**Calculated density of states near the Fermi level and work function of films that contain indium**

What follows is a table of 10 films that contain indium together with their density of states near the Fermi level and work function. The values are not measured but calculated, using PBE as implemented in VASP 6.6.1. It should be said that the structures were not relaxed in these calculations but had been relaxed beforehand with PBEsol.

\begin{tabular}{lrrrr}
\hline
crystal & crystal structure & film & DOS within 0.2 eV of the Fermi level (states/eV per atom) & work function (eV) \\
\hline
La2InNi2(100) & P4/mbm & 11.3 Å & 0.783 & 2.655 \\
Ti2InN3(10-10) & P-3m1 & 10.6 Å & 0.306 & 3.646 \\
ScInCu2(110) & Heusler & 8.9 Å & 0.584 & 3.964 \\
GaIn(110) & CsCl type & 7.5 Å & 0.469 & 4.010 \\
AlIn2Sb2N(100) & I-4m2 & 8.2 Å & 0.156 & 4.170 \\
InTe(001) & rock salt & 18.5 Å & 0.448 & 4.239 \\
In3Bi2Sb(100) & – & 8 Å, Bi at the surface & 0.512 & 4.280 \\
InFe2Sb(100) & P2\_1 & 10.0 Å & 0.738 & 4.322 \\
InSb(100) & – & 8 Å, Sb at the surface & 0.468 & 4.376 \\
In2AuSb3(010) & Imm2 & 20.9 Å & 0.517 & 4.679 \\
\hline
\end{tabular}

Of the crystals listed, La2InNi2(100) has the highest density of states near the Fermi level, 0.783 states/eV per atom, and AlIn2Sb2N(100) the lowest, at 0.156 states/eV per atom. As far as this set of crystals is concerned, the work function gives no clear indication of the density of states near the Fermi level.